Computed mean nearest-neighbour distance and electron affinity for single layers

Each row of the table is one of 15 single layers, and the columns give the mean nearest-neighbour distance and electron affinity. These values were obtained by calculation with PBE in GPAW.

| crystal | mean nearest-neighbour distance (Å) | electron affinity (eV) |
|---|---|---|
| TiO2 | 1.98 | 5.600 |
| SiS2 | 2.15 | 3.191 |
| Si2GeP3 | 2.30 | 4.025 |
| As2SeS2 | 2.32 | 3.733 |
| NbIrS4 | 2.42 | 4.965 |
| GeSnSe2S2 | 2.54 | 5.608 |
| Ta2W2Te4Se3S | 2.58 | 4.933 |
| W3Te2Se4 | 2.59 | 3.500 |
| Hf3TeS5 | 2.59 | 4.929 |
| Hf4Te3Se2S3 | 2.65 | 4.914 |
| CdSnBr6 | 2.68 | 5.192 |
| InBiSe3 | 2.80 | 5.811 |
| LiBiBr4 | 2.84 | 4.563 |
| Sb2Te2S | 2.96 | 4.304 |
| MgCdI4 | 2.97 | 4.050 |

If you look for a link between mean nearest-neighbour distance and electron affinity here, you will not find a clear one.